The table below lists the mean nearest-neighbour distance, effective electron mass and formation energy of 6 crystals that contain germanium, calculated with PBEsol+D3 in SIESTA.

```
crystal          mean nearest-neighbour distance (Å)  electron mass (mₑ)  formation energy (eV/atom)
Ge3Sn3N8 (Pm)                                  1.910                 0.2                       −0.03
SiGe3Sn2N8 (Pm)                                1.848                 0.2                       −0.28
Si2Ge3SnN8 (Pm)                                1.814                 0.3                       −0.52
MgGeN2 (R-3m)                                  2.085                 0.4                       −0.75
ZnGeBr6 (R3)                                   2.532                 0.4                       −0.89
Si4GeSnN8 (Pm)                                 1.767                 0.5                       −0.91
```

By and large, formation energy decreases as effective electron mass increases across these crystals.